The table holds transverse speed of sound, shear modulus, formation energy and longitudinal speed of sound for 15 crystals of space group R3m that contain nitrogen. The values come from PET-MAD-S 1.6 calculations run in UPET. These results say nothing about whether all the crystals can be made, and some are purely hypothetical.

```
crystal,transverse speed of sound (km/s),shear modulus (GPa),formation energy (eV/atom),longitudinal speed of sound (km/s)
ZrTi2Ta2N5,3.51,120.3,-1.5811,6.4
Sc2AlGaN4,5.39,145.7,-1.4891,9.2
In4As2PN,2.25,28.1,-0.1519,4.4
Zr4HfCN4,4.14,141.7,-1.8167,6.9
CdSnN2,2.46,41.2,0.2489,5.0
Hf4TiC2N3,3.66,159.2,-1.6310,6.1
NaAsNF,2.66,30.0,-1.0136,5.1
ZrMoCN,3.93,120.5,-0.8529,7.4
Ti3Nb2V2N7,4.43,128.2,-1.5183,8.2
Si3GeSn2N8,5.14,157.2,-0.4403,8.7
HfVSiN,3.07,80.8,-0.8746,5.7
BaHfNCl,2.38,43.3,-1.4719,4.0
ScInN2,3.06,48.5,-0.9864,6.2
HfMoCN,3.29,121.8,-0.8976,6.2
TiMoCN,4.28,129.0,-0.8891,8.0
```

The highest shear modulus in the table belongs to Hf4TiC2N3 (159.2 GPa), the lowest to In4As2PN (28.1 GPa). Transverse speed of sound and shear modulus tend to rise together in this table. Ti3Nb2V2N7 and Hf4TiC2N3 do not fit. The transverse speed of sound is higher for Ti3Nb2V2N7 (4.43 km/s against 3.66 km/s), while the shear modulus of Ti3Nb2V2N7 is lower (128.2 GPa against 159.2 GPa). Replacing one element by the next one down its group does not change the shear modulus in one direction: TiMoCN 129.0 GPa, ZrMoCN 120.5 GPa, HfMoCN 121.8 GPa.